# Mean nearest-neighbour distance and band gap of crystals of four elements: calculated values

Calculations with r2SCAN in VASP 6.6.1 gave the mean nearest-neighbour distance and band gap for 8 crystals of four elements, which are tabulated below.

```json
[
  {"crystal": "Ba2MgMoO6 (Fm-3m)", "mean nearest-neighbour distance (Å)": 2.1363, "band gap (eV)": 2.481},
  {"crystal": "ScAl2InN4 (P4mm)", "mean nearest-neighbour distance (Å)": 2.0103, "band gap (eV)": 1.024},
  {"crystal": "Ga2CuAuO4 (P-6m2)", "mean nearest-neighbour distance (Å)": 1.9538, "band gap (eV)": 0.640},
  {"crystal": "Al2InBAs4 (Cm)", "mean nearest-neighbour distance (Å)": 2.3050, "band gap (eV)": 0.281},
  {"crystal": "Ge2BiSb3S8 (C222)", "mean nearest-neighbour distance (Å)": 2.6978, "band gap (eV)": 0.000},
  {"crystal": "HfNbAlC (P-6m2)", "mean nearest-neighbour distance (Å)": 2.3899, "band gap (eV)": 0.000},
  {"crystal": "GaIn3As3N (Pmm2)", "mean nearest-neighbour distance (Å)": 2.4217, "band gap (eV)": 0.000},
  {"crystal": "Al4GaB3Sb8 (Cm)", "mean nearest-neighbour distance (Å)": 2.4354, "band gap (eV)": 0.000}
]
```

Across the table, the band gap mostly decreased where the mean nearest-neighbour distance increased. The tendency did not hold for Ba2MgMoO6 compared with Ga2CuAuO4: with a larger mean nearest-neighbour distance (2.1363 Å against 1.9538 Å), Ba2MgMoO6 had a larger band gap, 2.481 eV against 0.640 eV.